# Point defects in crystals that contain silicon compared by maximum shift of a host atom and defect formation energy

Here we look at 10 point defects in crystals that contain silicon. For each one, the maximum shift of a host atom and defect formation energy were computed with MACE-MPA-0, using MACE, and the results are collected in the table.

```
crystal    crystal structure                                                     defect  max. shift of a host atom (Å)  defect formation energy (eV)
ZnSiN2                   R3m                           O interstitial, cell of 29 atoms                            0.5                        -0.765
Ge2SiN4                   Cc                  N vacancy (site 2 of 4), cell of 27 atoms                            0.2                         2.440
SiGe2Sn                  R3m                          Ge interstitial, cell of 29 atoms                            1.4                         2.149
Si7Sn                  P-43m                               Sn vacancy, cell of 31 atoms                            0.4                         1.889
Si                      Ia-3                          Si interstitial, cell of 33 atoms                            0.7                         1.980
NbWSi4                  Cmmm  Si vacancy (next to 3 Nb, 5 Si and 2 W), cell of 35 atoms                            0.1                         1.979
Si3Ge                   P3m1                          Ge interstitial, cell of 37 atoms                            1.2                         3.242
HfSi7C8                   Pm           Si-on-C antisite (site 2 of 8), cell of 32 atoms                            0.4                         3.197
Na2CdSiO4             C222_1                  O vacancy (site 2 of 2), cell of 31 atoms                            0.6                         4.911
Mg2SiSnN4                I-4                               Si vacancy, cell of 39 atoms                            0.1                        11.259
```

A mean maximum shift of a host atom of 0.9 Å for the 3 crystals that contain germanium stands against 0.4 Å for all the others. Knowing the maximum shift of a host atom of a crystal in this table tells you little about its defect formation energy.

These are neutral defects. Their energies are for exchanging atoms with the pure elements.